For 11 crystals that contain zinc, the elastic constant C44, minimum optical phonon frequency and Debye temperature were calculated with PBE using the unnamed code, and the results are given in the following table.

\begin{tabular}{lrrr}
\hline
crystal & C44 (GPa) & min. optical phonon at Γ (cm⁻¹) & elastic Debye temperature (K) \\
\hline
ZnHgTeS (P-4m2) & 12.46 & 14.02 & 166.04 \\
ZnCd3Te2Se2 (P3m1) & 12.29 & 23.84 & 168.76 \\
MgZn2HgTe4 (P-4m2) & 22.00 & 26.88 & 180.44 \\
Zn2Hg2SeS3 (P3m1) & 18.33 & 23.30 & 210.82 \\
ZnNiSn2 (P-3m1) & 38.16 & 110.34 & 258.28 \\
ZnNiSe2 (R-3m) & 24.42 & 62.97 & 274.49 \\
ZnCdO2 (R3m) & 19.39 & 62.82 & 284.18 \\
ZnCuO2 (P-4m2) & 47.13 & 106.09 & 334.13 \\
TiZn3 (Cu3Au type) & 74.45 & 136.13 & 341.73 \\
MnZn3 (Cu3Au type) & 67.33 & 139.53 & 343.61 \\
Mg4ZnO5 (R-3m) & 81.04 & 102.58 & 748.71 \\
\hline
\end{tabular}

On the whole, where the Debye temperature was higher, the elastic constant C44 was higher too. Compared with ZnNiSn2, ZnCdO2 had a higher Debye temperature, 284.18 K against 258.28 K, and yet a lower elastic constant C44, 19.39 GPa against 38.16 GPa, contrary to the tendency. Of the crystals in the table, Mg4ZnO5 had the highest elastic constant C44, at 81.04 GPa, and ZnCd3Te2Se2 the lowest, at 12.29 GPa.